Bulk modulus, shear modulus and minimum optical phonon frequency for crystals of three elements

The table below lists the bulk modulus, shear modulus and minimum optical phonon frequency of 16 crystals of three elements, calculated with AM05 in VASP.

| crystal | structure | bulk modulus (GPa) | shear modulus (GPa) | min. optical phonon at Γ (cm⁻¹) |
|---|---|---|---|---|
| SrMgTe2 | P4/mmm | 38.21 | 22.97 | −52.88 |
| KAg2Sb | Heusler | 45.15 | 9.74 | 45.27 |
| ScH2F | P4/mmm | 55.75 | 20.63 | −334.63 |
| Al3SbAs2 | I-4m2 | 63.40 | 35.41 | 69.24 |
| La3ZrO | Pm-3m | 67.07 | 32.54 | 85.81 |
| Be4Te3O | P-43m | 75.68 | 46.87 | 98.54 |
| La3SnO | Pm-3m | 75.94 | 39.21 | 98.10 |
| Be4Se3O | P-43m | 95.33 | 65.61 | 144.56 |
| ThPdSn | half-Heusler | 108.13 | 45.09 | 133.39 |
| ThNiSn | half-Heusler | 108.40 | 52.77 | 149.28 |
| ThPtSn | half-Heusler | 119.87 | 46.47 | 113.52 |
| Sr2SiO4 | I4/mmm | 133.08 | 82.76 | 144.03 |
| ZrPdGe | half-Heusler | 143.91 | 59.58 | 187.96 |
| Zn2NiCu | Pmmm | 150.76 | 49.96 | 142.36 |
| HfGeO4 | I-4m2 | 189.30 | 61.30 | 145.74 |
| W2MoSi6 | C222 | 240.92 | 165.91 | 157.37 |

- Crystals with a higher minimum optical phonon frequency mostly have a higher shear modulus as well.
- For ThNiSn and Sr2SiO4, the tendency is reversed. Although ThNiSn has the higher minimum optical phonon frequency (149.28 cm⁻¹ against 144.03 cm⁻¹), its shear modulus of 52.77 GPa is lower than that of Sr2SiO4, 82.76 GPa.
- ThPdSn and Be4Te3O also depart from the tendency. The minimum optical phonon frequency of ThPdSn is higher (133.39 cm⁻¹ versus 98.54 cm⁻¹), but its shear modulus of 45.09 GPa is lower than the 46.87 GPa of Be4Te3O.
- At 187.96 cm⁻¹, the minimum optical phonon frequency of ZrPdGe is the highest in the table, while ScH2F has the lowest, −334.63 cm⁻¹.
- The minimum optical phonon frequency falls steadily along ThNiSn 149.28 cm⁻¹, ThPdSn 133.39 cm⁻¹, ThPtSn 113.52 cm⁻¹, where a single element is replaced by the next one down its group.

By convention, the table gives imaginary frequencies with a minus sign. Any negative entry signals that the structure is not stable in its present form.